## Crystals of space group Pmmn: calculated density and Poisson's ratio

This memo covers 6 crystals of space group Pmmn. Their density and Poisson's ratio come from SevenNet-0 calculations run in SevenNet and are given in the table that follows.

| crystal | density (g/cm³) | Poisson's ratio |
|---|---|---|
| Hf2GeSnO8 | 7.815 | 0.29 |
| NiPd | 10.320 | 0.39 |
| HfTiN2 | 9.843 | 0.33 |
| ScInN2 | 6.364 | 0.29 |
| BaSrO4 | 5.024 | 0.27 |
| WSiGe | 10.822 | 0.37 |

Of the crystals listed, WSiGe has the highest density (10.822 g/cm³) and BaSrO4 has the lowest density (5.024 g/cm³). Sorting by Poisson's ratio and by density gives broadly similar orders, since crystals with a higher Poisson's ratio tend to have a higher density. NiPd and WSiGe go against this tendency. The Poisson's ratio of NiPd (0.39) is higher than that of WSiGe (0.37), yet its density (10.320 g/cm³) is lower than the density of WSiGe (10.822 g/cm³).